Results for point defects in crystals that contain zinc, change in volume per atom and distance to the site's neighbours

Here are the calculated change in volume per atom and distance to the site's neighbours for 10 point defects in crystals that contain zinc, obtained with SevenNet-0 in SevenNet 0.13.0.

```
crystal       crystal structure                                                               defect  change in volume (%)  mean distance to neighbours (Å)
MgZn2O3                    Pmm2                                                             6.25% Ag                  1.19                             2.27
La2Zn2SbAsO2               P4mm                                                             6.25% Ga                  0.14                             2.83
ZnSiN2                    I-42d                                           Ga-doped, cell of 40 atoms                  0.76                             2.02
MgZn4Se4S                   R3m                                           As-doped, cell of 30 atoms                  0.35                             2.50
RbZn4As3                 P4/mmm                                                             12.5% Ga                  0.01                             2.60
MgZnF4                  P-42_1m                                           Li-doped, cell of 24 atoms                 -0.60                             2.09
ZnS                    wurtzite                     25% Br, −0.5% biaxial strain in the (0001) plane                  5.64                             2.61
Mg2Zn3S5                    R3m                                           Li-doped, cell of 40 atoms                 -0.30                             2.38
Mg3ZnSi4N8                   P1                                                              6.25% O                  1.28                             1.81
Zn2NiCu                    Pmmm  Pd-doped, −2.4% biaxial strain in the (010) plane, cell of 32 atoms                  1.44                             2.66
```

Of the crystals in the table, ZnS with 25% Br has the largest change in volume per atom, 5.64 %, and Li-doped MgZnF4 the smallest change in volume per atom, -0.60 %. For this set, the change in volume per atom and the distance to the site's neighbours appear unrelated.